# Densities of states near the Fermi level for a set of crystals that contain ruthenium

For 11 crystals that contain ruthenium I computed the densities of states near the Fermi level with optB88-vdW in CP2K, and the results are collected in the table below. These calculations start from structures that had already been relaxed with PBEsol. The mean atomic mass column comes straight from the chemical formula rather than from the calculations.

| crystal | mean atomic mass (u) | DOS within 0.2 eV of the Fermi level (states/eV per atom) |
|---|---|---|
| GaRu3 (P6_3/mmc) | 93.2 | 1.425 |
| SrHfRu4Si4 (C2/m) | 78.3 | 0.472 |
| TiTaCo2Rh2Ru2 (Pmmm) | 94.3 | 1.009 |
| RuMoN2 (P6_3/mmc) | 56.3 | 0.733 |
| ScZrNi3Ru3 (P-4m2) | 76.9 | 0.995 |
| AlRu3 (Immm) | 82.5 | 0.911 |
| Ru2Mo (CdI2 type) | 99.4 | 0.994 |
| Ru3Re (P6_3/mmc) | 122.4 | 0.671 |
| RhRu2 (Cmcm) | 101.7 | 0.822 |
| Al4CuRu (I422) | 45.4 | 0.487 |
| TiTaRu2 (P4/mmm) | 107.7 | 0.772 |

The density of states near the Fermi level does not follow the mean atomic mass in any clear way in this set.